This table contains 9 films with (001) faces. For each, the band gap, mean nearest-neighbour distance and ionisation energy were calculated with WC in SIESTA.

| crystal | crystal structure | film | band gap (eV) | mean nearest-neighbour distance (Å) | ionisation energy (eV) |
|---|---|---|---|---|---|
| CO2(001) | P4_12_12 | 4.2 Å | 4.9 | 1.307 | 8.811 |
| BaO(001) | rock salt | 13.7 Å | 2.0 | 2.639 | 2.475 |
| PbS(001) | rock salt | 18.0 Å | 1.0 | 2.832 | 4.447 |
| HfTiSeO3(001) | – | 7 Å, Se at the surface | 1.3 | 2.038 | 5.973 |
| LaNbO4(001) | I4_1/a | 11.5 Å | 3.7 | 1.962 | 6.710 |
| GeSnO4(001) | – | 8 Å, O at the surface | 0.8 | 1.904 | 7.246 |
| Ba2PbSe3(001) | – | 9 Å, Ba at the surface | 1.3 | 3.085 | 3.671 |
| CrO2(001) | P4_2/mnm | 5.8 Å | 0.6 | 1.756 | 6.096 |
| MgO(001) | – | 10 Å, Mg at the surface | 4.0 | 2.108 | 5.111 |

The mean nearest-neighbour distance and the ionisation energy tend to move in opposite directions: where the mean nearest-neighbour distance is larger, the ionisation energy is mostly lower. The tendency does not hold for PbS(001) compared with BaO(001). Although the mean nearest-neighbour distance of PbS(001) is larger, at 2.832 Å against 2.639 Å, its ionisation energy of 4.447 eV is higher than the 2.475 eV of BaO(001). The ionisation energy ranges from 2.475 eV for BaO(001) to 8.811 eV for CO2(001).